**Crystals of space group P-42m that contain oxygen: band gap and lattice parameter a**

This table holds calculated band gap and lattice parameter a for 9 crystals of space group P-42m that contain oxygen. The method was PBE, and the program GPAW 26.7.0. The column for mean atomic mass is obtained from the formula of each crystal and not from the calculations.

```
crystal	band gap (eV)	mean atomic mass (u)	a (Å)
MgZn2SnO4	0.75	42.2	4.851
ZrTi3O8	2.43	30.2	4.886
ZrHf2TiO8	3.37	52.0	5.098
CaMgZn2O4	1.86	32.4	4.838
CaZnCd2O4	0.88	49.3	5.006
MgZn2CdO4	0.82	41.4	4.753
Zr2HfTiO8	3.35	44.7	5.086
ZrHf3O8	4.42	62.9	5.101
MgZn2GeO4	1.11	36.5	4.754
```

As a tendency, the crystals whose lattice parameter a is larger also show a larger band gap. Against the tendency, MgZn2SnO4 shows a larger lattice parameter a than MgZn2GeO4 (4.851 Å against 4.754 Å) together with a smaller band gap (0.75 eV against 1.11 eV). Averaged over the 3 crystals that contain hafnium, the lattice parameter a is 5.095 Å, against 4.848 Å for the remaining crystals.